In this table you will find 9 crystals of space group P4/mmm that contain oxygen. I computed their formation energy, density and mean nearest-neighbour distance with PBE, running VASP 6.6.1. Unlike the other values, the mean atomic mass follows from the chemical formula and not from the calculations.

| crystal | formation energy (eV/atom) | density (g/cm³) | mean atomic mass (u) | mean nearest-neighbour distance (Å) |
|---|---|---|---|---|
| AgHgO | 0.067 | 9.53 | 108.2 | 2.2898 |
| Ag6IClO2 | -0.118 | 7.23 | 84.2 | 2.4587 |
| LaYFe2O6 | -2.286 | 6.47 | 43.5 | 2.0662 |
| KTa2AgO6 | -2.332 | 7.78 | 60.5 | 2.1687 |
| CsNb2InO7 | -2.144 | 5.23 | 49.6 | 2.1139 |
| LaScGa2O6 | -2.317 | 6.09 | 41.9 | 2.0694 |
| ZrGe2SnO6 | -1.548 | 5.46 | 45.1 | 2.2065 |
| MgFeO2 | -1.580 | 4.54 | 28.0 | 2.0078 |
| Sr2TiTaO6 | -3.061 | 6.43 | 50.0 | 2.1480 |

If we sort the table by mean nearest-neighbour distance, MgFeO2 comes at one end with 2.0078 Å and Ag6IClO2 at the other with 2.4587 Å. If I compare two crystals from the table, the one with the larger mean nearest-neighbour distance more often than not has the higher mean atomic mass. I would point to ZrGe2SnO6 and Sr2TiTaO6 as a case that goes against this. Although ZrGe2SnO6 has the larger mean nearest-neighbour distance (2.2065 Å, compared with 2.1480 Å), its mean atomic mass (45.1 u) is lower than that of Sr2TiTaO6 (50.0 u).